For 16 crystals of space group Pm that contain nitrogen, the table shows band gap and formation energy. These are results of PBE calculations run in Quantum ESPRESSO 7.5. Band gaps calculated with PBE are usually smaller than measured ones.

| crystal | band gap (eV) | formation energy (eV/atom) |
|---|---|---|
| Ga3BiN4 | 0.000 | 0.0198 |
| Si3Pb3N8 | 0.000 | 0.1863 |
| AlGaIn6N8 | 0.000 | -0.1158 |
| Ga3As3N8 | 0.000 | 0.3629 |
| Pb3P2N2 | 0.000 | 0.6615 |
| AlGa5Sb3N3 | 0.000 | -0.0833 |
| Al3InAsPN2 | 0.000 | -0.4571 |
| HfSi3Pb2N8 | 0.461 | -0.2695 |
| AlGa3In2N6 | 0.598 | -0.3521 |
| Hf2Si3PbN8 | 0.746 | -0.6992 |
| AlGaInBN4 | 1.476 | -0.4738 |
| Sc3Al3In2N8 | 1.755 | -1.0632 |
| GaInB2N4 | 1.852 | -0.2009 |
| Sc4Ga3BN8 | 1.931 | -0.9662 |
| GaAlN2 | 2.514 | -0.9251 |
| Al4Ga3BN8 | 3.033 | -0.8788 |

- The lowest formation energy is that of Sc3Al3In2N8, -1.0632 eV/atom. The highest is that of Pb3P2N2, 0.6615 eV/atom.
- Crystals with a larger band gap mostly have a lower formation energy.
- Not every pair follows the tendency. GaInB2N4 has a larger band gap than Al3InAsPN2 (1.852 eV and 0.000 eV), but its formation energy is higher (-0.2009 eV/atom and -0.4571 eV/atom).